Crystals that contain nitrogen: formation energy, maximum atomic spin moment and volume per atom

The table lists the formation energy, maximum atomic spin moment and volume per atom of 8 crystals that contain nitrogen, calculated with PBEsol in the unnamed code. Unlike the other values, the mean atomic mass comes directly from the formula.

| crystal | structure | mean atomic mass (u) | formation energy (eV/atom) | max. spin moment of an atom (μB) | volume per atom (Å³) |
|---|---|---|---|---|---|
| CrMo3N4 | P-3m1 | 49.48 | -0.6103 | 0.96 | 9.4 |
| Nb4CrN5 | I4/mmm | 49.37 | -1.0421 | 2.21 | 10.2 |
| Zr3VN4 | Cmmm | 47.58 | -1.6725 | 0.90 | 11.1 |
| Zr2VN3 | I4/mmm | 45.90 | -1.5848 | 0.92 | 10.9 |
| ZrVN2Cl | I-4m2 | 41.13 | -0.9413 | 1.21 | 15.1 |
| RbAlCuN2 | P-4m2 | 40.80 | -0.1746 | 0.26 | 16.5 |
| Ti2Cr2MoN5 | R3m | 36.57 | -1.0218 | 2.10 | 9.1 |
| TiV2Cr2N5 | C2/m | 32.38 | -1.0643 | 1.65 | 8.6 |

Nb4CrN5 and RbAlCuN2 mark the two ends of the range in maximum atomic spin moment, with 2.21 μB and 0.26 μB. For most crystals, the larger the maximum atomic spin moment, the smaller the volume per atom. Compare Nb4CrN5 and TiV2Cr2N5. With 2.21 μB, the maximum atomic spin moment of Nb4CrN5 is larger than the 1.65 μB of TiV2Cr2N5, yet its volume per atom, 10.2 Å³, is larger than 8.6 Å³. The calculations say nothing about whether all of these crystals can be prepared. A number of them are purely hypothetical so far.